How point defects in crystals that contain selenium compare in maximum shift of a host atom and maximum gap near the Fermi level

For 12 point defects in crystals that contain selenium, the maximum shift of a host atom and maximum gap near the Fermi level were calculated with PBE in Quantum ESPRESSO, and the table gathers the results.

| crystal | crystal structure | defect | max. shift of a host atom (Å) | max. gap near the Fermi level (eV) |
|---|---|---|---|---|
| Zn3Te2Se | Cmc2_1 | Te vacancy (site 2 of 2), cell of 23 atoms | 1.2 | 1.11 |
| Zn2SeS | P-4m2 | Zn interstitial, cell of 33 atoms | 0.1 | 0.96 |
| ZnHgSeS | R3m | Se vacancy, cell of 27 atoms | 2.1 | 0.78 |
| Zn2TeSe | P3m1 | Zn vacancy (next to 3 Se and 1 Te), cell of 35 atoms | 0.2 | 0.77 |
| Cd2SeS | P-4m2 | S-on-Se antisite, cell of 32 atoms | 0.1 | 0.69 |
| Zn3Cd2SeS4 | R3m | Zn-on-Cd antisite (next to 3 S and 1 Se), cell of 30 atoms | 0.2 | 0.66 |
| ZnSe | wurtzite | C interstitial, cell of 37 atoms | 1.1 | 0.53 |
| MgPbTeSe | R3m | Li interstitial, cell of 29 atoms | 0.2 | 0.53 |
| ZnCdSe2 | Pmc2_1 | Cd interstitial, cell of 33 atoms | 0.2 | 0.45 |
| NaCrSe2 | R-3m | Se vacancy, cell of 27 atoms | 0.2 | 0.43 |
| ZrHfTiSe6 | – | Zr vacancy, sheet, cell of 35 atoms | 0.1 | 0.38 |
| Pd2TeSe3 | P2_1 | Pd-on-Te antisite, cell of 24 atoms | 0.9 | 0.23 |

There is no obvious trend linking maximum shift of a host atom to maximum gap near the Fermi level among these crystals. Those that contain zinc, 7 in all, reach a mean maximum gap near the Fermi level of 0.75 eV, while the remaining crystals average 0.45 eV. Of all the crystals listed, the Te vacancy in Zn3Te2Se has the largest maximum gap near the Fermi level (1.11 eV) and the Pd-on-Te antisite in Pd2TeSe3 the smallest maximum gap near the Fermi level (0.23 eV).